# A computational survey of mean nearest-neighbour distance and band gap in crystals that contain antimony

This table collects HSE06 results for the mean nearest-neighbour distance and band gap of 9 crystals that contain antimony. I performed the calculations with VASP. The mean atomic mass is taken from the formula of each crystal and does not come from the computations.

| crystal | structure | mean nearest-neighbour distance (Å) | band gap (eV) | mean atomic mass (u) |
|---|---|---|---|---|
| YSb | rock salt | 3.09 | 0.0 | 105 |
| GaSb | wurtzite | 2.65 | 0.7 | 96 |
| In2CuSbSe2 | I-4m2 | 2.59 | 0.3 | 95 |
| MgGeSbAs | P-4 | 2.57 | 1.2 | 73 |
| Ga8Sb7P | P3m1 | 2.56 | 0.4 | 90 |
| RhSbSe | P2_13 | 2.56 | 1.2 | 101 |
| Al4GaSb3P2 | Imm2 | 2.51 | 1.3 | 60 |
| RhSbS | P2_13 | 2.46 | 1.5 | 86 |
| ZnSiSbP | I2_12_12_1 | 2.40 | 1.1 | 62 |

The band gap ranges from 0.0 eV for YSb to 1.5 eV for RhSbS. A larger mean nearest-neighbour distance mostly goes along with a smaller band gap in this set.

An exception: Al4GaSb3P2 has a larger mean nearest-neighbour distance than ZnSiSbP (2.51 Å against 2.40 Å), yet its band gap of 1.3 eV is larger than the 1.1 eV of ZnSiSbP. In2CuSbSe2 and MgGeSbAs have nearly the same mean nearest-neighbour distance (2.59 Å and 2.57 Å) but clearly different band gaps (0.3 eV and 1.2 eV).